Here we look at 9 crystals that contain molybdenum. For each one, the table gives the mean nearest-neighbour distance and density of states near the Fermi level, calculated with r2SCAN using VASP. It is worth keeping in mind that these calculations do not show whether every crystal here can be made. Some are known only on paper.

```
crystal        structure  mean nearest-neighbour distance (Å)  DOS within 0.2 eV of the Fermi level (states/eV per atom)
Pt3Mo2             P-3m1                                2.737                                                        1.2
Ti2Nb3Mo3           Pmm2                                2.731                                                        1.2
TiTaWMo             Pmmn                                2.711                                                        1.0
TiAlMo      half-Heusler                                2.637                                                        1.4
AlWMo2              Ama2                                2.548                                                        0.4
Ta2Mo2CN3           P3m1                                2.196                                                        0.3
HfNb3Mo2C3          P3m1                                2.174                                                        0.5
HfTiMo2C4           C2/m                                2.156                                                        0.3
MoSiC2            P6_3mc                                1.930                                                        0.3
```

It helps to compare groups. Among the 4 crystals that contain carbon, the density of states near the Fermi level averages 0.3 states/eV per atom, whereas the remaining crystals average 1.0 states/eV per atom. As a rule, crystals with a larger mean nearest-neighbour distance also have a higher density of states near the Fermi level, though the rule does not hold in every case. We can see an exception when we compare Pt3Mo2 with TiAlMo. Pt3Mo2 has the larger mean nearest-neighbour distance (2.737 Å against 2.637 Å), and yet its density of states near the Fermi level of 1.2 states/eV per atom is lower than the 1.4 states/eV per atom of TiAlMo.